For 9 crystals that contain nitrogen, we compute the density, mean nearest-neighbour distance and minimum direct gap with rev-vdW-DF2, using CP2K, and collect the results in the table below. We obtain the mean atomic mass from the formula, not from the calculations.

```
crystal     structure  mean atomic mass (u)  density (g/cm³)  mean nearest-neighbour distance (Å)  minimum direct gap (eV)
GaInN2          I-42d                  53.1            6.392                                2.032                     0.23
HfTiN2Cl2      P2_1/m                  54.2            5.014                                2.189                     1.15
SiGe5N8           I-4                  35.9            5.256                                1.824                     1.96
HgSbI2N          Amm2                 118.0            5.781                                2.404                     1.47
AuCSN             R3m                  63.8            5.023                                1.524                     1.50
AlBN2           P-62m                  16.5            2.440                                1.558                     2.68
NaN3             C2/m                  16.3            1.909                                1.506                     4.37
Al2Ga3InN6       P31m                  38.5            5.337                                1.947                     1.92
Al3InP3N         Pmm2                  37.8            3.346                                2.259                     0.89
```

At 4.37 eV, the minimum direct gap of NaN3 is the largest minimum direct gap in the table. The smallest minimum direct gap belongs to GaInN2, with 0.23 eV. The minimum direct gap and the mean nearest-neighbour distance mostly move in opposite directions: a larger minimum direct gap usually comes with a smaller mean nearest-neighbour distance. The trend breaks for HgSbI2N and GaInN2. Although the minimum direct gap of HgSbI2N is larger (1.47 eV, compared with 0.23 eV for GaInN2), the mean nearest-neighbour distance of HgSbI2N is larger (2.404 Å, compared with 2.032 Å).